Below are 8 cadmium-doped crystals that contain nickel with their distance to the site's neighbours, change in volume per atom and substitution energy. The values come from calculations with PET-OMAD-S, run in UPET 0.3.1.

```
crystal	crystal structure	defect	mean distance to neighbours (Å)	change in volume (%)	substitution energy (eV)
AlNi	R-3m	Cd-doped, cell of 32 atoms	2.665	1.52	1.4
Al3NiCu	P3m1	Cd-doped, cell of 30 atoms	2.720	1.31	0.8
Ni4CuAuSn2	R-3m	Cd-doped, cell of 32 atoms	2.778	-0.15	0.7
LiTlNi2	P6_3/mmc	Cd-doped, cell of 24 atoms	2.557	2.55	0.4
GaNi	CsCl type	Cd-doped, cell of 32 atoms	2.610	1.46	0.8
Ta6ZnNi	Pm-3	Cd-doped, cell of 32 atoms	2.901	0.92	0.8
Ti2Al2NiCu2Ir	P-4m2	Cd-doped, cell of 32 atoms	2.662	2.09	1.2
In3Ni2	P-3m1	Cd-doped, cell of 30 atoms	2.882	-0.19	0.2
```

The distance to the site's neighbours ranges from 2.557 Å for Cd-doped LiTlNi2 to 2.901 Å for Cd-doped Ta6ZnNi. A larger distance to the site's neighbours goes with a smaller change in volume per atom in most cases here. An exception is Cd-doped AlNi. It has a larger distance to the site's neighbours than Cd-doped GaNi (2.665 Å and 2.610 Å), yet a larger change in volume per atom (1.52 % and 1.46 %). The defects carry no charge. Atoms are exchanged with the pure elements in the energies given.